Calculated elastic constant C11, elastic constant C33 and minimum optical phonon frequency for crystals of space group P3m1

For 16 crystals of space group P3m1 I computed the elastic constant C11, elastic constant C33 and minimum optical phonon frequency with EAM in LAMMPS 22 Jul 2025, and the results are collected in the table below.

<table>
<tr><th>crystal</th><th>C11 (GPa)</th><th>C33 (GPa)</th><th>min. optical phonon at Γ (cm⁻¹)</th></tr>
<tr><td>Al3CuAg</td><td>55.10</td><td>120</td><td>83.81</td></tr>
<tr><td>AlNiCu2</td><td>105.62</td><td>158</td><td>66.25</td></tr>
<tr><td>Al6CoPt3</td><td>114.69</td><td>164</td><td>36.28</td></tr>
<tr><td>TiCu</td><td>137.91</td><td>186</td><td>55.73</td></tr>
<tr><td>Ta2Cu3Ag</td><td>64.74</td><td>196</td><td>23.44</td></tr>
<tr><td>Ni3CuAg2</td><td>159.07</td><td>200</td><td>21.48</td></tr>
<tr><td>Co5Ag6Au</td><td>214.73</td><td>217</td><td>22.85</td></tr>
<tr><td>Co5CuAg6</td><td>205.77</td><td>221</td><td>24.02</td></tr>
<tr><td>Ti2Ta</td><td>220.56</td><td>237</td><td>50.78</td></tr>
<tr><td>CoNiPd</td><td>254.57</td><td>269</td><td>87.48</td></tr>
<tr><td>TaCoW</td><td>229.13</td><td>271</td><td>41.57</td></tr>
<tr><td>Co3Ni4Cu</td><td>279.58</td><td>280</td><td>49.11</td></tr>
<tr><td>Fe2Co3Ni</td><td>260.27</td><td>281</td><td>56.91</td></tr>
<tr><td>Co7Cu3</td><td>248.17</td><td>299</td><td>38.97</td></tr>
<tr><td>Fe3Co10Pd</td><td>234.26</td><td>313</td><td>27.24</td></tr>
<tr><td>TaFe8W3</td><td>389.96</td><td>384</td><td>88.82</td></tr>
</table>

There is a general tendency for the elastic constant C33 to be higher where the elastic constant C11 is higher, with some exceptions. This does not hold for Co3Ni4Cu and Fe3Co10Pd: the elastic constant C11 of Co3Ni4Cu is higher (279.58 GPa compared with 234.26 GPa), but its elastic constant C33 is lower, 280 GPa against 313 GPa. The mean elastic constant C33 is 147 GPa over the 3 crystals that contain aluminium and 258 GPa over the others. The elastic constant C33 spans from 120 GPa for Al3CuAg up to 384 GPa for TaFe8W3.